Calculated maximum shift of a host atom, defect formation energy and outward shift of the neighbours of point defects in crystals that contain strontium

This exercise uses 6 point defects in crystals that contain strontium. Their maximum shift of a host atom, defect formation energy and outward shift of the neighbours come from calculations with PBEsol in SIESTA 5.4.2.

```
crystal   crystal structure                                     defect  max. shift of a host atom (Å)  defect formation energy (eV)  mean outward shift of neighbours (Å)
Sr3CaHF7               Amm2  F vacancy (site 4 of 5), cell of 23 atoms                            0.1                          6.78                                 0.005
SrGa2Se4               Cccm               Ga vacancy, cell of 27 atoms                            0.9                          3.78                                −0.183
SrCuSb             P6_3/mmc        Cu-on-Sb antisite, cell of 24 atoms                            0.1                          3.05                                −0.124
SrC2                 I4/mmm                C vacancy, cell of 23 atoms                            0.3                          2.81                                −0.339
Sr3AlO                Pm-3m               Al vacancy, cell of 39 atoms                            0.1                          1.52                                 0.074
SrSe2                I4/mcm               Sr vacancy, cell of 23 atoms                            0.2                          1.08                                −0.011
```

Sort the crystals by outward shift of the neighbours. The defect formation energy then rises and falls without a clear trend. Of all the crystals, the F vacancy in Sr3CaHF7 has the highest defect formation energy. It is 6.78 eV. At the other end stands the Sr vacancy in SrSe2, with 1.08 eV.

Each defect is neutral. Its energy assumes that atoms are exchanged with the pure elements.